For 9 crystals of space group P-43m I calculated the band gaps with LDA, using Elk 10.4.9. The results are in the table. The geometries come from an earlier relaxation with PBEsol. The mean atomic mass in the table is not a calculated result. It follows from the formula.

```
crystal,band gap (eV),mean atomic mass (u)
ScB3N4,2.772,16.7
Si3Ge4Sn,0.185,61.7
Na3CaYS4,2.847,36.2
TaCu3S4,1.852,62.5
Na3CaYTe4,2.163,78.7
Al4As3P,1.245,45.5
Ga3AlN4,2.374,36.5
Na3CaYSe4,2.335,57.1
Zn4Te3Se,0.898,90.4
```

- The band gap ranges from 0.185 eV for Si3Ge4Sn to 2.847 eV for Na3CaYS4.
- On the whole, the band gap is smaller where the mean atomic mass is higher.
- I note Na3CaYTe4 against Si3Ge4Sn as an exception: the mean atomic mass is 78.7 u vs. 61.7 u, so the mean atomic mass of Na3CaYTe4 is higher, while its band gap, 2.163 eV, is larger than the 0.185 eV I get for Si3Ge4Sn.
- The mean atomic mass is almost equal for Si3Ge4Sn and TaCu3S4, 61.7 u against 62.5 u, yet the band gap differs clearly, 0.185 eV against 1.852 eV.

Measured band gaps are usually larger than those calculated with LDA. Calculations of this kind leave open whether all these crystals can be made. Some of them exist only on paper.